This table holds calculated formation energy, density and minimum direct gap for 11 crystals of space group R-3m that contain selenium. The calculations used PBEsol as implemented in the unnamed code.

```json
[
  {"crystal": "Sn2SeS3", "formation energy (eV/atom)": -0.4173, "density (g/cm³)": 4.763, "minimum direct gap (eV)": 0.630},
  {"crystal": "KInSe2", "formation energy (eV/atom)": -0.8500, "density (g/cm³)": 4.830, "minimum direct gap (eV)": 1.326},
  {"crystal": "NaSbSe2", "formation energy (eV/atom)": -0.6308, "density (g/cm³)": 4.960, "minimum direct gap (eV)": 0.888},
  {"crystal": "LiAsSe2", "formation energy (eV/atom)": -0.5523, "density (g/cm³)": 5.002, "minimum direct gap (eV)": 1.144},
  {"crystal": "LiSbSe2", "formation energy (eV/atom)": -0.6438, "density (g/cm³)": 5.315, "minimum direct gap (eV)": 0.546},
  {"crystal": "MgZnSe2", "formation energy (eV/atom)": -0.8131, "density (g/cm³)": 5.324, "minimum direct gap (eV)": 0.632},
  {"crystal": "Pb4SeS3", "formation energy (eV/atom)": -0.5554, "density (g/cm³)": 7.906, "minimum direct gap (eV)": 0.183},
  {"crystal": "Pb2SeS", "formation energy (eV/atom)": -0.5487, "density (g/cm³)": 8.071, "minimum direct gap (eV)": 0.179},
  {"crystal": "Pb8Te4SeS3", "formation energy (eV/atom)": -0.4502, "density (g/cm³)": 8.196, "minimum direct gap (eV)": 0.397},
  {"crystal": "CdPb6Se7", "formation energy (eV/atom)": -0.5277, "density (g/cm³)": 8.248, "minimum direct gap (eV)": 0.234},
  {"crystal": "HgPb3Se4", "formation energy (eV/atom)": -0.4176, "density (g/cm³)": 8.783, "minimum direct gap (eV)": 0.310}
]
```

KInSe2 has the largest minimum direct gap in the table (1.326 eV), and Pb2SeS has the smallest minimum direct gap (0.179 eV). Where the density is higher, the minimum direct gap is usually smaller. Compare LiAsSe2 and Sn2SeS3: density 5.002 g/cm³ against 4.763 g/cm³, minimum direct gap 1.144 eV against 0.630 eV. Despite the higher density, LiAsSe2 has the larger minimum direct gap. Mean minimum direct gap: 0.261 eV for the 5 crystals that contain lead, 0.861 eV for the rest. Similar density, different minimum direct gap: Sn2SeS3 with 4.763 g/cm³ and 0.630 eV, KInSe2 with 4.830 g/cm³ and 1.326 eV.